The minimum optical phonon frequency, density and mean nearest-neighbour distance of crystals that contain germanium

The following table gives calculated values for 13 crystals that contain germanium: the minimum optical phonon frequency, density and mean nearest-neighbour distance, obtained with PBEsol in GPAW. Unlike the other columns, the mean atomic mass comes from the formula alone and was not calculated.

```json
[
  {"crystal": "Ba3GeSe4", "structure": "P4/mmm", "min. optical phonon at Γ (cm⁻¹)": -140.89, "density (g/cm³)": 5.106, "mean atomic mass (u)": 100.06, "mean nearest-neighbour distance (Å)": 3.0509},
  {"crystal": "GeO2", "structure": "P6_222", "min. optical phonon at Γ (cm⁻¹)": -113.37, "density (g/cm³)": 3.463, "mean atomic mass (u)": 34.88, "mean nearest-neighbour distance (Å)": 1.7543},
  {"crystal": "Cs2GeCS", "structure": "P-6m2", "min. optical phonon at Γ (cm⁻¹)": -27.63, "density (g/cm³)": 4.821, "mean atomic mass (u)": 76.50, "mean nearest-neighbour distance (Å)": 2.6819},
  {"crystal": "Ge2TeS", "structure": "R3m", "min. optical phonon at Γ (cm⁻¹)": 43.32, "density (g/cm³)": 5.650, "mean atomic mass (u)": 76.23, "mean nearest-neighbour distance (Å)": 2.7050},
  {"crystal": "SiGe4Sn", "structure": "Imm2", "min. optical phonon at Γ (cm⁻¹)": 56.49, "density (g/cm³)": 4.994, "mean atomic mass (u)": 72.89, "mean nearest-neighbour distance (Å)": 2.4800},
  {"crystal": "Si5Ge3", "structure": "P3m1", "min. optical phonon at Γ (cm⁻¹)": 61.23, "density (g/cm³)": 3.528, "mean atomic mass (u)": 44.79, "mean nearest-neighbour distance (Å)": 2.3843},
  {"crystal": "SiGe", "structure": "Pm", "min. optical phonon at Γ (cm⁻¹)": 62.53, "density (g/cm³)": 3.900, "mean atomic mass (u)": 50.36, "mean nearest-neighbour distance (Å)": 2.3851},
  {"crystal": "TiVGe2", "structure": "P4/mmm", "min. optical phonon at Γ (cm⁻¹)": 72.72, "density (g/cm³)": 6.321, "mean atomic mass (u)": 61.02, "mean nearest-neighbour distance (Å)": 2.5184},
  {"crystal": "Si6GeSn", "structure": "R3m", "min. optical phonon at Γ (cm⁻¹)": 79.80, "density (g/cm³)": 3.401, "mean atomic mass (u)": 44.98, "mean nearest-neighbour distance (Å)": 2.4040},
  {"crystal": "Si3Ge5", "structure": "P-43m", "min. optical phonon at Γ (cm⁻¹)": 81.13, "density (g/cm³)": 4.259, "mean atomic mass (u)": 55.93, "mean nearest-neighbour distance (Å)": 2.4150},
  {"crystal": "Mg4GeC", "structure": "P4/mmm", "min. optical phonon at Γ (cm⁻¹)": 102.52, "density (g/cm³)": 2.907, "mean atomic mass (u)": 30.31, "mean nearest-neighbour distance (Å)": 2.5158},
  {"crystal": "Si3GeC2", "structure": "I-4m2", "min. optical phonon at Γ (cm⁻¹)": 112.78, "density (g/cm³)": 3.793, "mean atomic mass (u)": 30.15, "mean nearest-neighbour distance (Å)": 1.9912},
  {"crystal": "Si2GeSnO8", "structure": "P2/m", "min. optical phonon at Γ (cm⁻¹)": 151.33, "density (g/cm³)": 5.580, "mean atomic mass (u)": 31.29, "mean nearest-neighbour distance (Å)": 1.8292}
]
```

On the whole, the minimum optical phonon frequency and the mean atomic mass move in opposite directions: where the minimum optical phonon frequency is higher, the mean atomic mass is mostly lower. Compare TiVGe2 with GeO2: the minimum optical phonon frequency is higher for TiVGe2 (72.72 cm⁻¹) than for GeO2 (-113.37 cm⁻¹), while the mean atomic mass of TiVGe2 (61.02 u) is higher than that of GeO2 (34.88 u). This is an exception to the tendency. The comparison of Si3Ge5 with Si5Ge3 shows the same kind of departure. Although Si3Ge5 has a higher minimum optical phonon frequency than Si5Ge3 (81.13 cm⁻¹ versus 61.23 cm⁻¹), its mean atomic mass is higher, 55.93 u as opposed to 44.79 u. When the table lists a phonon frequency below zero, that frequency is in fact imaginary, which tells us that the structure is not stable in this form.